# Crystals that contain tin: minimum direct gaps

Using VASP with LAK, the minimum direct gaps were calculated for 8 crystals that contain tin. The table below shows what came out. The atomic positions and cell shapes come from an earlier relaxation with PBEsol. The mean atomic mass is not a result of the calculations. It follows directly from the chemical formula.

<table>
<tr><th>crystal</th><th>structure</th><th>minimum direct gap (eV)</th><th>mean atomic mass (u)</th></tr>
<tr><td>Sr2SnO4</td><td>I4/mmm</td><td>4.295</td><td>51.14</td></tr>
<tr><td>Ge2SnS3</td><td>P3m1</td><td>0.272</td><td>60.02</td></tr>
<tr><td>Mg2SnO4</td><td>Pbam</td><td>3.936</td><td>33.05</td></tr>
<tr><td>Si2GeSnO8</td><td>Cmmm</td><td>3.653</td><td>31.29</td></tr>
<tr><td>Li2WSnO6</td><td>P4/m</td><td>3.404</td><td>41.24</td></tr>
<tr><td>Ge5Sn</td><td>P2_1</td><td>0.706</td><td>80.31</td></tr>
<tr><td>WSnO5</td><td>Amm2</td><td>0.951</td><td>54.65</td></tr>
<tr><td>Rb2SrSnIBr5</td><td>Pmmm</td><td>1.583</td><td>90.37</td></tr>
</table>

In this table, a higher mean atomic mass mostly comes with a smaller minimum direct gap. We should read this as a tendency, since not every pair of crystals follows it. We can see an exception when we compare Sr2SnO4 with Si2GeSnO8. Sr2SnO4 has the higher mean atomic mass (51.14 u against 31.29 u), and yet its minimum direct gap of 4.295 eV is larger than the 3.653 eV of Si2GeSnO8. We find another exception in Rb2SrSnIBr5 and Ge2SnS3. Although the mean atomic mass is higher for Rb2SrSnIBr5 (90.37 u) than for Ge2SnS3 (60.02 u), the minimum direct gap of Rb2SrSnIBr5, 1.583 eV, is larger than that of Ge2SnS3, which is 0.272 eV.